**A table of density of states near the Fermi level, volume per atom and density for crystals of space group P-6m2**

For this exercise we take 13 crystals of space group P-6m2 and tabulate their density of states near the Fermi level, volume per atom and density, values that were calculated with PBEsol using CP2K 2026.2.

```
crystal    DOS within 0.2 eV of the Fermi level (states/eV per atom)  volume per atom (Å³)  density (g/cm³)
SrAlSi                                                           0.4                  24.4            3.232
SrAlGe                                                           0.4                  25.6            4.043
TiNbC2                                                           0.3                  12.5            5.476
ZrTiN2                                                           0.3                  10.6            6.551
NbCu2BrN2                                                        0.7                  13.0            6.971
TaVN2                                                            0.1                   9.6           11.277
WMo2N3                                                           0.5                  10.0           11.574
RhRu9                                                            0.8                  13.4           12.543
W3MoN4                                                           0.5                  10.0           14.553
TaPt4Ge                                                          0.7                  15.8           18.166
TiNbIr6                                                          0.5                  14.4           18.689
Pt9Re                                                            1.5                  15.1           21.332
Pt3Ir                                                            1.7                  14.9           21.650
```

The density is highest for Pt3Ir, at 21.650 g/cm³, and lowest for SrAlSi, at 3.232 g/cm³. If we order the crystals by density, the density of states near the Fermi level mostly increases along the list, so a higher density tends to come with a higher density of states near the Fermi level. A case that runs against it is TaVN2, whose density of 11.277 g/cm³ exceeds the 3.232 g/cm³ of SrAlSi, while its density of states near the Fermi level of 0.1 states/eV per atom is lower than the value for SrAlSi, 0.4 states/eV per atom. The 3 crystals that contain platinum have a mean density of 20.383 g/cm³, while the others average 9.491 g/cm³.